**Crystals of space group Amm2: mean nearest-neighbour distance and density**

Calculations with CHGNet 0.3.0, run in the chgnet package, provide the mean nearest-neighbour distance and density of the 10 crystals of space group Amm2 in the table below. The mean atomic mass in the table follows from the formula rather than from the calculations.

```
crystal        mean nearest-neighbour distance (Å)  density (g/cm³)  mean atomic mass (u)
TiPbSO2                                       2.15              6.3                  63.8
Ba3Ti2PbO9                                    2.14              6.6                  57.3
NaHf2FeO6                                     2.02              6.3                  53.2
NbWO5                                         1.93              5.9                  51.0
Ba4Nb2AlFeO12                                 2.15              6.1                  50.5
CaTaNb2O6                                     2.07              6.9                  50.3
Zr2HfTiO8                                     2.01              6.6                  44.7
TiAl4Cu                                       2.73              4.0                  36.6
TaVP2O10                                      1.65              3.9                  32.4
Mg14AlGa                                      3.08              2.1                  27.3
```

Across the table, the mean nearest-neighbour distance and the density vary without any evident connection. Of all entries, Mg14AlGa has the largest mean nearest-neighbour distance, at 3.08 Å, and TaVP2O10 the smallest mean nearest-neighbour distance, at 1.65 Å.